For 14 crystals of space group I-42m, the table gives the Young's modulus, bulk modulus and elastic constant C44 calculated with PBEsol in the unnamed code.

| crystal | Young's modulus (GPa) | bulk modulus (GPa) | C44 (GPa) |
|---|---|---|---|
| MgAg2SnSe4 | 35.3 | 51.60 | 18.60 |
| MgAg2SiSe4 | 40.7 | 56.63 | 19.78 |
| CdAu2SnTe4 | 38.5 | 50.27 | 20.26 |
| InAgHg2Te4 | 38.5 | 43.29 | 20.46 |
| InCd2AgSe4 | 40.8 | 52.96 | 21.40 |
| CdAu2GeTe4 | 40.5 | 52.39 | 21.80 |
| CdAu2SiTe4 | 44.4 | 54.61 | 23.56 |
| MgCd2HgS4 | 47.0 | 59.92 | 25.62 |
| Mg2InCuS4 | 57.5 | 65.81 | 30.19 |
| Cu2HgSiTe4 | 60.4 | 56.48 | 31.80 |
| Zn2AlCuTe4 | 64.8 | 53.85 | 33.48 |
| Zn2AlAgS4 | 75.1 | 77.20 | 38.24 |
| Zn2GaAgS4 | 75.8 | 76.23 | 38.63 |
| Cu3AsS4 | 89.0 | 84.79 | 46.57 |

Where the Young's modulus is higher, the bulk modulus tends to be higher too. Against the tendency, Zn2AlCuTe4 has a higher Young's modulus than MgAg2SiSe4 (64.8 GPa against 40.7 GPa) and still a bulk modulus that is lower, 53.85 GPa against 56.63 GPa. The comparison of Cu2HgSiTe4 with MgCd2HgS4 gives one more exception. Here Cu2HgSiTe4 shows the higher Young's modulus, 60.4 GPa against 47.0 GPa, whereas its bulk modulus of 56.48 GPa is lower than the value of 59.92 GPa for MgCd2HgS4. Averaged over the 5 crystals that contain sulfur, the bulk modulus is 72.79 GPa. For the rest it is 52.45 GPa.